Calculations with PBE in GPAW gave the maximum atomic spin moments of 11 crystals of space group P3m1, which the table reports. The crystal structures were relaxed beforehand with PBEsol. The calculations do not determine the mean atomic mass, which the formula gives.

| crystal | max. spin moment of an atom (μB) | mean atomic mass (u) |
|---|---|---|
| Ce2YScO6 | 0.832 | 51.0 |
| Mn2PI | 3.821 | 66.9 |
| Ni2RhRu | 0.350 | 80.3 |
| LaTiO3 | 0.751 | 47.0 |
| Mn2PCl | 3.593 | 44.1 |
| AlCo3Cu4 | 1.663 | 57.2 |
| Ti2Si3Sn2C3 | 0.310 | 45.3 |
| Mn2PBr | 3.755 | 55.2 |
| FeCu5Se6 | 1.587 | 70.6 |
| Al3CoPt4 | 1.169 | 115.0 |
| MnCdS2 | 4.238 | 57.9 |

The mean atomic mass and the maximum atomic spin moment appear unrelated in these data.